Runs with r2SCAN in the unnamed code give the effective electron mass and band gap of 11 crystals that contain oxygen shown below. The geometries are those relaxed beforehand with PBEsol. The atomic mass column needs no calculation. Each value derives from the formula.

\begin{tabular}{lrrrr}
\hline
crystal & structure & electron mass (mₑ) & mean atomic mass (u) & band gap (eV) \\
\hline
LaScAl2O6 & P4/nbm & 0.827 & 33.4 & 3.26 \\
SiO2 & P6\_222 & 0.521 & 20.0 & 6.23 \\
MgGaInO4 & R3m & 0.270 & 39.0 & 2.73 \\
La2LuScO6 & Pm & 0.700 & 59.4 & 3.84 \\
Sc2GaInSiO8 & Cm & 0.503 & 33.1 & 3.63 \\
La2TaSbO8 & Cm & 1.446 & 59.0 & 3.78 \\
In2Pb3O5F2 & I4/mmm & 0.502 & 80.8 & 2.30 \\
LaAl2BiO6 & P4/nbm & 0.583 & 49.8 & 3.42 \\
AlCuO2 & R-3m & 0.713 & 30.6 & 2.26 \\
Y2TaNbO8 & C2 & 3.528 & 48.3 & 4.12 \\
LuAl2GaO6 & Cm & 0.384 & 39.5 & 3.87 \\
\hline
\end{tabular}

The effective electron mass and the band gap show no clear relation here. The effective electron mass ranges from 0.270 mₑ for MgGaInO4 to 3.528 mₑ for Y2TaNbO8.